## Maximum atomic spin moments in a set of crystals of three elements

We calculated the maximum atomic spin moments of 16 crystals of three elements with LDA, using GPAW. The results are summarized in the table. These calculations start from structures that had already been relaxed with rev-vdW-DF2. The mean atomic mass comes from the formula of each crystal rather than from the calculations.

| crystal | structure | mean atomic mass (u) | max. spin moment of an atom (μB) |
|---|---|---|---|
| TiIrBr6 | C2/c | 89.94 | 0.729 |
| NiBrCl | R3m | 58.02 | 1.376 |
| VMo3S8 | P-6m2 | 49.61 | 0.009 |
| TiBiO3 | P4mm | 60.97 | 0.004 |
| Li2Co3F8 | R-3m | 26.36 | 2.599 |
| MnPtS4 | P2/m | 63.04 | 2.654 |
| CrPCl | P3m1 | 39.47 | 2.153 |
| Na2ReI6 | R-3 | 110.40 | 2.050 |
| Li2Mn3F8 | R-3m | 25.44 | 4.418 |
| TiReS4 | P-3m1 | 60.39 | 0.000 |
| NbMnBr6 | P-31m | 78.41 | 3.941 |
| TiMnI6 | R3 | 108.03 | 4.055 |
| Mn2BiP2 | P6_3/mmc | 76.16 | 2.178 |
| MnGeCl6 | R3 | 42.53 | 4.271 |
| NiIBr | R3m | 88.50 | 1.244 |
| Li2Ni3F8 | R-3m | 26.30 | 1.656 |

At 4.418 μB, the maximum atomic spin moment of Li2Mn3F8 is the largest in the set. At the other end is TiReS4, with 0.000 μB. Knowing the mean atomic mass of a crystal here says little about its maximum atomic spin moment. Taking only the 6 crystals that contain manganese, the maximum atomic spin moment averages 3.586 μB. The remaining crystals average 1.182 μB.